What follows is a table of 11 films that contain silver with their surface energy and mean nearest-neighbour distance, each value calculated with PET-OMat-S in UPET.

| crystal | crystal structure | film | surface energy (J/m²) | mean nearest-neighbour distance (Å) |
|---|---|---|---|---|
| GaAgBrN(11-20) | R3m | 8.3 Å | 0.18 | 2.1076 |
| CuAgAs2S2(100) | Pmn2_1 | 7.8 Å | 0.33 | 2.2981 |
| CoAgSi2(010) | Pmn2_1 | 19.5 Å | 0.83 | 2.3572 |
| CoCu2Ag(11-20) | P3m1 | 6.5 Å | 1.24 | 2.4744 |
| CoCu3Ag(010) | Imm2 | 7.3 Å | 1.51 | 2.5306 |
| AgRu(11-20) | WC type | 4.0 Å | 1.51 | 2.5797 |
| Ni2Ag3(100) | C2/m | 3.8 Å | 1.19 | 2.5903 |
| AgW3(111) | Cu3Au type | 6.9 Å | 2.33 | 2.7436 |
| AgCl(001) | rock salt | 16.9 Å | 0.11 | 2.7769 |
| SrAg2(110) | Imma | 4.1 Å | 0.64 | 2.9186 |
| NaYInAg(110) | P4mm | 7.7 Å | 0.60 | 3.1105 |

Between the surface energy and the mean nearest-neighbour distance I can see no clear relation in this table. No crystal in the table has a surface energy above that of AgW3(111), which is 2.33 J/m², or below that of AgCl(001), which is 0.11 J/m².